Here we have 14 crystals of space group Cm. For each one the table gives the shear modulus, Debye temperature and bulk modulus. These are calculated values, from PET-MAD-S 1.6 runs in UPET 0.3.1.

| crystal | shear modulus (GPa) | elastic Debye temperature (K) | bulk modulus (GPa) |
|---|---|---|---|
| TaV3B4 | 215.37 | 792.32 | 248.6 |
| Ta3VB4 | 204.30 | 605.51 | 250.7 |
| Zr5HfCN5 | 141.89 | 598.29 | 209.3 |
| Si2Ge3C7 | 68.42 | 586.40 | 126.1 |
| HfTa2Nb3C6 | 154.19 | 553.87 | 249.3 |
| Hf3NbC2N2 | 152.82 | 517.43 | 224.3 |
| MgZnH3F | 30.07 | 480.46 | 64.8 |
| HfW2MoSi5 | 92.82 | 416.40 | 195.5 |
| Zn4CdSeS4 | 28.42 | 301.01 | 68.6 |
| AlInBSb3 | 33.50 | 276.48 | 58.5 |
| Cu2HgSiSeS3 | 26.71 | 270.83 | 70.1 |
| Al2CdSnSb4 | 21.49 | 216.90 | 45.7 |
| In6Sb5As | 21.11 | 199.28 | 45.1 |
| ZnCd2HgSe4 | 17.11 | 185.72 | 49.6 |

- The bulk modulus and the shear modulus tend to rise together in this table. A crystal with a higher bulk modulus will most often have a higher shear modulus. A few may break the pattern.
- Not every pair follows the trend. For Cu2HgSiSeS3 the bulk modulus is 70.1 GPa and the shear modulus is 26.71 GPa. For AlInBSb3 they are 58.5 GPa and 33.50 GPa. So Cu2HgSiSeS3 has the higher bulk modulus, but its shear modulus is lower.
- Now group the crystals. Take the 3 that contain tantalum. Their shear modulus averages 191.29 GPa. For the rest, the average is 57.67 GPa.